## Crystals of three elements: Young's modulus, transverse speed of sound and mean nearest-neighbour distance

For 10 crystals of three elements, the table gives the Young's modulus, transverse speed of sound and mean nearest-neighbour distance. These are calculated values, obtained with MACE-MPA-0 in MACE.

| crystal | structure | Young's modulus (GPa) | transverse speed of sound (km/s) | mean nearest-neighbour distance (Å) |
|---|---|---|---|---|
| LiTaO3 | R3c | 202.3 | 3.4 | 1.95 |
| ZnHgSe2 | Cm | 44.8 | 1.6 | 2.55 |
| AlCoRu | I4mm | 203.3 | 3.1 | 2.50 |
| Li5TaS5 | C2/m | 61.2 | 2.8 | 2.45 |
| Zn3HgSe4 | Cm | 53.1 | 1.9 | 2.51 |
| Si3C2O10 | C2 | 60.3 | 3.7 | 1.49 |
| GaAuBi2 | P4/mmm | 16.2 | 0.7 | 3.20 |
| Mg4ZnO5 | C2/m | 245.7 | 4.9 | 2.13 |
| HfCr2N3 | I4/mmm | 167.0 | 2.6 | 2.01 |
| Ca3MgSe4 | Imm2 | 38.5 | 2.1 | 2.80 |

The mean nearest-neighbour distance mostly runs against the transverse speed of sound. Crystals whose transverse speed of sound is higher generally show a smaller mean nearest-neighbour distance. The trend does not hold for AlCoRu compared with HfCr2N3. Although AlCoRu has the higher transverse speed of sound, 3.1 km/s against 2.6 km/s, its mean nearest-neighbour distance of 2.50 Å is larger than the 2.01 Å of HfCr2N3. The mean nearest-neighbour distance spans a range from 1.49 Å for Si3C2O10 up to 3.20 Å for GaAuBi2, which mark the smallest and largest values in the set.